### Calculated maximum gap near the Fermi level, defect formation energy, maximum shift of a host atom and outward shift of the neighbours for point defects in crystals that contain selenium

This table gathers the maximum gap near the Fermi level, defect formation energy, maximum shift of a host atom and outward shift of the neighbours of 6 point defects in crystals that contain selenium, all computed at the PBE level with GPAW.

```
crystal,crystal structure,defect,max. gap near the Fermi level (eV),defect formation energy (eV),max. shift of a host atom (Å),mean outward shift of neighbours (Å)
SnSe2,–,"Sn vacancy, sheet, cell of 35 atoms",0.38,2.1,0.76,-0.26
Cd3TeSeS,P3m1,"Cd vacancy (next to 1 S and 3 Te), cell of 23 atoms",0.35,2.3,0.32,-0.27
GaCuSeS,I2_12_12_1,"Se vacancy, cell of 31 atoms",0.49,2.3,0.57,0.03
Cd2HgSeS2,P3m1,"Cd-on-Hg antisite, cell of 24 atoms",0.31,-0.9,0.03,-0.03
HfSeS,–,"Se-on-S antisite, sheet, cell of 36 atoms",0.67,0.4,0.02,0.02
Zn2SeS,R3m,"Zn-on-S antisite, cell of 28 atoms",1.16,4.5,0.23,0.14
```

There is a general tendency for the maximum gap near the Fermi level to be larger where the outward shift of the neighbours is larger. The tendency does not hold everywhere. For the Se vacancy in GaCuSeS, the outward shift of the neighbours is 0.03 Å, above the 0.02 Å of the Se-on-S antisite in HfSeS, but the maximum gap near the Fermi level of the Se vacancy in GaCuSeS, 0.49 eV, is smaller than that of the Se-on-S antisite in HfSeS, 0.67 eV.

These energies describe neutral defects, where atoms are exchanged with the pure elements.